The band gaps in the following table were computed in CP2K 2026.2 with PBEsol, for 15 crystals of space group R-3. The crystal structures were relaxed beforehand with a different method, r2SCAN. Unlike the other columns, the mean atomic mass was not calculated but taken from the formula.

\begin{tabular}{lrr}
\hline
crystal & mean atomic mass (u) & band gap (eV) \\
\hline
LiAsF6 & 24 & 5.47 \\
TiFeO3 & 30 & 0.00 \\
TiNbAl10 & 34 & 0.00 \\
ZrMnO3 & 39 & 2.20 \\
Y3AlO6 & 39 & 4.41 \\
MgNi4S6 & 41 & 0.00 \\
MnSnO3 & 44 & 0.16 \\
TaNbAl10 & 45 & 0.00 \\
NbAl10W & 46 & 0.00 \\
AlIn3O6 & 47 & 1.60 \\
MgHfO3 & 50 & 5.10 \\
Ba2SrWO6 & 64 & 3.02 \\
LaSn2BiO6 & 68 & 0.96 \\
NiPt3As8 & 104 & 0.00 \\
CuAg5Sn6 & 110 & 0.00 \\
\hline
\end{tabular}

For the 3 crystals that contain niobium, the average band gap is 0.00 eV. For all the others it is 1.91 eV. Knowing the mean atomic mass of one of these crystals doesn't tell you much about its band gap.